# Outward shift of the neighbours and maximum shift of a host atom of scandium vacancies

The table gives calculated values for 10 scandium vacancies. It shows the outward shift of the neighbours and maximum shift of a host atom. We used r2SCAN in VASP 6.6.1 for all of them.

```
crystal     crystal structure                                      defect  mean outward shift of neighbours (Å)  max. shift of a host atom (Å)
ScAl3              Cu3Au type                Sc vacancy, cell of 31 atoms                                 −0.07                            0.1
ScAuSi                  P-6m2  Sc vacancy (site 2 of 2), cell of 23 atoms                                 −0.05                            0.1
YScAlInN4                P2/m                Sc vacancy, cell of 31 atoms                                  0.11                            0.1
Y2Sc2InN5                 R3m  Sc vacancy (site 1 of 2), cell of 29 atoms                                  0.18                            0.2
Sc3Al2N5                 C2/m  Sc vacancy (site 2 of 2), cell of 29 atoms                                  0.09                            0.2
YSc5N6                   P2/m  Sc vacancy (site 1 of 3), cell of 23 atoms                                  0.17                            0.2
Sc3AlIn2N6               P4mm  Sc vacancy (site 2 of 3), cell of 47 atoms                                  0.15                            0.2
YSc2AlN4                 C2/m                Sc vacancy, cell of 31 atoms                                  0.17                            0.3
LaScAl2O6                Imm2                Sc vacancy, cell of 39 atoms                                  0.24                            0.3
MgSc2S4                spinel                Sc vacancy, cell of 27 atoms                                  0.25                            0.9
```

The maximum shift of a host atom and the outward shift of the neighbours tend to rise together. A crystal with a larger maximum shift of a host atom usually has a larger outward shift of the neighbours too. The Sc vacancy in YSc2AlN4 and the Sc vacancy in Y2Sc2InN5 go against this trend. The maximum shift of a host atom of the Sc vacancy in YSc2AlN4 is larger (0.3 Å against 0.2 Å). But its outward shift of the neighbours is smaller (0.17 Å against 0.18 Å). In the table, the outward shift of the neighbours ranges from −0.07 Å for the Sc vacancy in ScAl3 to 0.25 Å for the Sc vacancy in MgSc2S4. So the Sc vacancy in MgSc2S4 has the largest outward shift of the neighbours and the Sc vacancy in ScAl3 the smallest outward shift of the neighbours.